This memo covers 7 films with (001) faces. Their surface energy, minimum direct gap, electron affinity and ionisation energy come from PBE calculations run in GPAW 26.7.0 and are given in the table that follows.

```
crystal         crystal structure    film  surface energy (J/m²)  minimum direct gap (eV)  electron affinity (eV)  ionisation energy (eV)
Bi2Se3(001)                  Pnma  17.1 Å                  0.211                     1.12                    4.30                   5.297
HfO2(001)                  rutile   6.4 Å                  1.559                     4.24                    2.27                   6.412
SiO2(001)                P4_32_12   8.8 Å                  1.867                     3.67                    4.45                   8.096
Na4SnS4(001)              P-42_1c   7.0 Å                  0.347                     2.07                    3.82                   5.894
GeSnO4(001)                P2_1/c   7.7 Å                  1.295                     1.17                    6.05                   7.213
GaAs(001)                    Pa-3   3.5 Å                  0.252                     1.90                    3.78                   5.486
Co2SbAsS2(001)               P2_1  11.5 Å                  0.861                     0.32                    4.56                   4.797
```

The highest surface energy in the table belongs to SiO2(001), and the lowest surface energy belongs to Bi2Se3(001). Sorting by surface energy and by ionisation energy gives broadly similar orders, since crystals with a higher surface energy tend to have a higher ionisation energy. When Co2SbAsS2(001) and GaAs(001) are compared, the tendency is reversed: Co2SbAsS2(001) has the higher surface energy, 0.861 J/m² against 0.252 J/m², yet its ionisation energy is lower, 4.797 eV against 5.486 eV.